For 10 crystals that contain molybdenum, band gaps were calculated with TPSS, using VASP. The results are collected below. All structures were taken from an earlier relaxation with r2SCAN+D3(BJ). The mean atomic mass needs no calculation, since it follows from each formula.

```
crystal            band gap (eV)  mean atomic mass (u)
MoS3 (P4/ncc)              0.958                  48.0
WMoS6 (P4cc)               0.941                  59.0
WMo3S12 (P4)               0.933                  53.5
WMo3S8 (Imm2)              0.917                  60.7
W3MoS12 (P4)               0.876                  64.5
MoSeS (R3m)                0.822                  69.0
Mo2N (R-3m)                0.000                  68.6
NbMo2Se3S3 (P3m1)          0.000                  68.7
Ta2MoSe4S2 (P3m1)          0.000                  93.1
ReMo3Se4S4 (Pm)            0.000                  76.5
```

Crystals that contain tungsten, 4 in number, average 0.917 eV in band gap, compared with 0.297 eV for the rest. Band gap and mean atomic mass mostly change in opposite directions, with larger band gaps going along with lower mean atomic masses. MoSeS and Mo2N go against this. MoSeS has the larger band gap (0.822 eV against 0.000 eV), yet its mean atomic mass, 69.0 u, is higher than that of Mo2N, 68.6 u. Whether every crystal listed here can actually be made is not settled by these calculations. Some of them are known only on paper.